### A survey of density and mean nearest-neighbour distance in crystals that contain tin

The table summarizes SCAN results from VASP 6.6.1 for the density and mean nearest-neighbour distance of 14 crystals that contain tin.

| crystal | structure | density (g/cm³) | mean nearest-neighbour distance (Å) |
|---|---|---|---|
| ZrNi2Sn | P6_3/mmc | 8.67 | 2.6015 |
| LiAg2Sn | Heusler | 7.94 | 2.8518 |
| Al2SnPbO6 | P4/mmm | 7.73 | 1.9870 |
| SnO2 | rutile | 6.92 | 2.0569 |
| Sn4Pb2Se5S | Cm | 6.50 | 2.8321 |
| SnTe | rock salt | 6.42 | 3.1700 |
| Si3Sn2Pb3 | R3m | 6.26 | 2.6931 |
| SnSiO4 | I4_1md | 5.87 | 1.8058 |
| Ge9Sn | Imm2 | 5.33 | 2.4769 |
| SiSn | Pmma | 4.57 | 2.5091 |
| SiSn | R-3m | 4.54 | 2.5491 |
| SrMg2InSn | I4mm | 4.46 | 3.0060 |
| Si3GeSn2 | Imm2 | 4.39 | 2.4775 |
| Si7Sn | R3 | 3.34 | 2.3663 |

The density does not follow the mean nearest-neighbour distance in any clear way across this set. The largest mean nearest-neighbour distance in the table belongs to SnTe (3.1700 Å), and the smallest to SnSiO4 (1.8058 Å).